# Computed minimum direct gaps for selected crystals that contain lanthanum

We calculated the minimum direct gaps for 9 crystals that contain lanthanum with LDA in VASP. The results are given in the table. The calculations started from structures that had been relaxed with PBEsol. Only the mean atomic mass was independent of the calculations, being fixed by the formula of each crystal.

```
crystal    structure  minimum direct gap (eV)  mean atomic mass (u)
Ba2LaTaO6        R-3                     3.73                    69
La2Hf2O7       Fd-3m                     4.23                    68
Ca2LaNbO6       Pmm2                     2.53                    41
NaLaO2          R-3m                     4.29                    48
LaTaO4          P2_1                     2.48                    64
LaLuSc2O6        R32                     3.69                    50
NaLaZr2O6       Imm2                     3.81                    44
LaAgSO        P4/nmm                     1.28                    74
LaYNb2O8          C2                     3.65                    45
```

At one end of the range stood NaLaO2, with a minimum direct gap of 4.29 eV, the largest minimum direct gap in the table. At the other end stood LaAgSO, with 1.28 eV. Knowing the minimum direct gap of a crystal in this set did not tell us much about its mean atomic mass. Although their minimum direct gaps were close (4.23 eV for La2Hf2O7, 4.29 eV for NaLaO2), the mean atomic masses differed clearly: 68 u against 48 u.

The calculations said nothing about whether every one of these crystals can be synthesised. Some are known only as predictions.